# Formation energy, band gap and volume per atom for a set of crystals that contain antimony

The values of formation energy, band gap and volume per atom below were calculated, not measured. They cover 14 crystals that contain antimony and were obtained with PBE+D3 in VASP 6.6.1. Unlike the other columns, the mean atomic mass follows from the formula and was not calculated.

| crystal | structure | formation energy (eV/atom) | band gap (eV) | mean atomic mass (u) | volume per atom (Å³) |
|---|---|---|---|---|---|
| SbO2 | rutile | -1.266 | 0.00 | 51.25 | 13.78 |
| SbO2 | I4_1/amd | -1.237 | 0.00 | 51.25 | 15.66 |
| SbO2 | fluorite | -1.060 | 0.00 | 51.25 | 12.24 |
| K3SbS4 | Cmc2_1 | -1.002 | 2.18 | 45.91 | 29.15 |
| LiSbTe2 | R-3m | -0.466 | 0.69 | 95.97 | 27.87 |
| Al3SbAs2 | I-4m2 | -0.343 | 1.14 | 58.76 | 25.21 |
| Ga3SbAs2 | I-4m2 | -0.265 | 0.00 | 80.13 | 25.22 |
| Ga4In2SbAs5 | P3m1 | -0.237 | 0.00 | 83.74 | 26.13 |
| AlIn2SbP2 | Imm2 | -0.224 | 0.27 | 73.39 | 26.90 |
| AlIn2SbAs2 | Imm2 | -0.220 | 0.00 | 88.04 | 29.00 |
| In3SbAs2 | I-4m2 | -0.183 | 0.00 | 102.68 | 31.07 |
| AlIn2SbN2 | Imm2 | -0.039 | 0.00 | 67.73 | 19.14 |
| Bi3Sb | Pm | 0.005 | 0.00 | 187.17 | 34.60 |
| Cu6SnSb | Pmm2 | 0.023 | 0.00 | 77.72 | 14.04 |

Of all entries, Cu6SnSb has the highest formation energy (0.023 eV/atom). SbO2 (rutile) has the lowest (-1.266 eV/atom). Sorting by the mean atomic mass roughly sorts the crystals by the formation energy as well, in the same direction. The tendency does not hold for LiSbTe2 and AlIn2SbN2. LiSbTe2 has a higher mean atomic mass (95.97 u vs. 67.73 u). Its formation energy is nonetheless lower (-0.466 eV/atom vs. -0.039 eV/atom). The 3 crystals that contain oxygen have a mean formation energy of -1.188 eV/atom. The others average -0.268 eV/atom. The band gaps here come from PBE+D3. They are usually smaller than measured values.